A look at the maximum zone-centre phonon frequency without LO shift, volume per atom and formation energy of crystals of space group R3m that contain oxygen

What follows is a table of maximum zone-centre phonon frequency without LO shift, volume per atom and formation energy for 10 crystals of space group R3m that contain oxygen, all of it calculated with PBE in CP2K.

```
crystal	max. phonon at Γ, no LO shift (cm⁻¹)	volume per atom (Å³)	formation energy (eV/atom)
BaPbSO	285	25.456	-1.517
BaSrSO	301	25.227	-2.284
LaLuCO	530	16.743	-1.526
SrZrHfSnO6	796	14.632	-2.912
BaTiO3	556	13.498	-3.091
PbTiO3	571	13.021	-2.298
Ga2CO	645	12.922	-0.433
SrTiO3	554	12.376	-3.137
Al2CO	764	11.577	-1.074
Al2O3	818	9.287	-2.912
```

The maximum zone-centre phonon frequency without LO shift and the volume per atom largely move against each other: the higher the one, the smaller the other, as a rule. The tendency does not hold for SrZrHfSnO6 compared with SrTiO3. Although the maximum zone-centre phonon frequency without LO shift of SrZrHfSnO6 is higher (796 cm⁻¹ against 554 cm⁻¹), its volume per atom, 14.632 Å³, is larger than the 12.376 Å³ of SrTiO3.

Of all the crystals in the table, Al2O3 has the highest maximum zone-centre phonon frequency without LO shift, 818 cm⁻¹. The lowest maximum zone-centre phonon frequency without LO shift, 285 cm⁻¹, belongs to BaPbSO. The 3 crystals that contain barium have a mean maximum zone-centre phonon frequency without LO shift of 381 cm⁻¹, the others one of 668 cm⁻¹.